We consider 9 crystals that contain zirconium. Their bulk modulus and transverse speed of sound were computed in VASP at the LDA level and are listed below.

```
crystal                    bulk modulus (GPa)  transverse speed of sound (km/s)
ZrGe (rock salt)                       126.71                              2.78
Sr2ZrPbO6 (P4/mmm)                     158.41                              3.46
Ca2ZrPbO6 (P4/mmm)                     160.78                              3.53
ZrTiNi2Ge2 (P-4m2)                     165.70                              3.53
BaSrZrSnO6 (F-43m)                     173.14                              3.92
Sr2ZrSnO6 (Fm-3m)                      175.18                              4.01
SrZrO3 (cubic perovskite)              176.42                              4.25
ZrSnO3 (cubic perovskite)              180.99                              3.59
ZrN (NiAs type)                        278.04                              4.71
```

The transverse speed of sound reaches its maximum for ZrN and its minimum for ZrGe. The two values are 4.71 km/s and 2.78 km/s. Crystals with a higher bulk modulus tend to have a higher transverse speed of sound as well. The rule is not strict. ZrSnO3 is an exception. Its bulk modulus is higher than that of Sr2ZrSnO6 (180.99 GPa against 175.18 GPa). Yet its transverse speed of sound, 3.59 km/s, is lower than that of Sr2ZrSnO6, 4.01 km/s.